## Density and volume per atom: crystals of space group I4_1md that contain nitrogen

We calculated the density and volume per atom of 8 crystals of space group I4_1md that contain nitrogen with PET-OMat-S, using UPET. The table collects the results. Unlike the other columns, the mean atomic mass is taken from the formula alone.

```
crystal  mean atomic mass (u)  density (g/cm³)  volume per atom (Å³)
NbNO                     41.0              5.0                  13.7
TiSiN                    30.0              4.4                  11.4
TaN                      97.5             14.8                  11.0
VMnN                     40.0              6.3                  10.6
TiNbCN                   41.7              6.5                  10.6
CaMgHN                   19.8              2.4                  13.6
HfNbCN                   74.4             10.6                  11.7
ZrNbCN                   52.5              7.3                  11.9
```

Crystals with a higher mean atomic mass mostly have a higher density too. NbNO and VMnN go against this. NbNO has the higher mean atomic mass, 41.0 u to 40.0 u, while its density of 5.0 g/cm³ is lower than the 6.3 g/cm³ of VMnN. The atoms of NbNO are heavier, yet NbNO is the less dense of the two. The reason is volume: each atom takes up 13.7 Å³ in NbNO, against 10.6 Å³ in VMnN. Density is mean atomic mass over volume per atom, so the extra room outweighs the extra mass. The density ranges from 2.4 g/cm³ for CaMgHN up to 14.8 g/cm³ for TaN. Swapping one element for the next one down its group raises the density each time: TiNbCN 6.5 g/cm³, ZrNbCN 7.3 g/cm³, HfNbCN 10.6 g/cm³.